The table lists the lattice parameter a and density of 15 crystals of space group Fm-3m that contain oxygen, calculated with MACE-MPA-0 in MACE 0.3.16.

| crystal | a (Å) | density (g/cm³) |
|---|---|---|
| Ba2CaIrO6 | 8.4565 | 6.622 |
| SrPb2TeO6 | 8.6186 | 7.528 |
| Ca2LiReO6 | 7.7522 | 5.265 |
| La2TiNiO6 | 7.8733 | 6.537 |
| ZrTiPb2O6 | 8.1731 | 7.902 |
| Sr2MgReO6 | 7.9930 | 6.266 |
| HfTiSn2O6 | 8.0815 | 7.044 |
| Sr2GaOsO6 | 7.9268 | 7.084 |
| CaPb2TeO6 | 8.3993 | 7.601 |
| Sr2TaGaO6 | 7.9831 | 6.814 |
| Ca2LiOsO6 | 7.7500 | 5.327 |
| Sr2FeRuO6 | 7.9464 | 5.668 |
| Ba2ZnSO6 | 7.9409 | 6.209 |
| MgPb2TeO6 | 8.0873 | 8.317 |
| Sr2TiTaO6 | 8.0167 | 6.447 |

The lattice parameter a and the density generally rise together across the table. Sr2TiTaO6 and Sr2GaOsO6 run against this tendency: Sr2TiTaO6 has the larger lattice parameter a (8.0167 Å against 7.9268 Å), yet its density is lower (6.447 g/cm³ against 7.084 g/cm³).